We calculate effective electron mass, minimum direct gap, effective hole mass and density for 14 crystals that contain cadmium with PBEsol, using Quantum ESPRESSO 7.5, and list them below.

| crystal | electron mass (mₑ) | minimum direct gap (eV) | hole mass (mₑ) | density (g/cm³) |
|---|---|---|---|---|
| TiCdH2O4 (Pm) | 1.593 | 2.6 | 1.1 | 5.001 |
| Mg3CdS4 (P-43m) | 0.228 | 2.6 | 0.6 | 2.823 |
| Mg3CdSeS3 (P3m1) | 0.210 | 2.0 | 0.6 | 3.125 |
| Zn4CdS5 (R3m) | 0.160 | 1.5 | 0.5 | 4.391 |
| MgCd2S3 (I-4m2) | 0.172 | 1.6 | 0.4 | 3.979 |
| Mg2Zn3Cd3O8 (Pm) | 0.132 | 0.5 | 0.4 | 5.524 |
| ZnCdSnTe3 (P3m1) | 0.405 | 1.1 | 0.4 | 5.404 |
| Zn2CdHgS4 (R3m) | 0.093 | 0.6 | 0.3 | 5.391 |
| Zn2Cd3Se2S3 (R3m) | 0.100 | 1.0 | 0.2 | 5.040 |
| Zn5Cd2Te7 (R3m) | 0.076 | 0.8 | 0.2 | 5.771 |
| Cd4SeS3 (P-43m) | 0.090 | 0.8 | 0.2 | 5.059 |
| ZnCd3Te4 (P3m1) | 0.064 | 0.6 | 0.2 | 5.789 |
| ZnCd2Te3 (I-4m2) | 0.062 | 0.7 | 0.1 | 5.800 |
| Cd4TeSe2S (Cm) | 0.053 | 0.3 | 0.1 | 5.544 |

The density is highest for ZnCd2Te3, at 5.800 g/cm³, and lowest for Mg3CdS4, at 2.823 g/cm³. As a rule, where the minimum direct gap is larger, the density is lower. Compare Zn5Cd2Te7 with Zn2CdHgS4: the minimum direct gap of Zn5Cd2Te7 is larger at 0.8 eV (against 0.6 eV), but its density of 5.771 g/cm³ is higher than the 5.391 g/cm³ of Zn2CdHgS4. Crystals that contain magnesium (4 in the table) average 3.863 g/cm³ in density, against 5.319 g/cm³ for the others.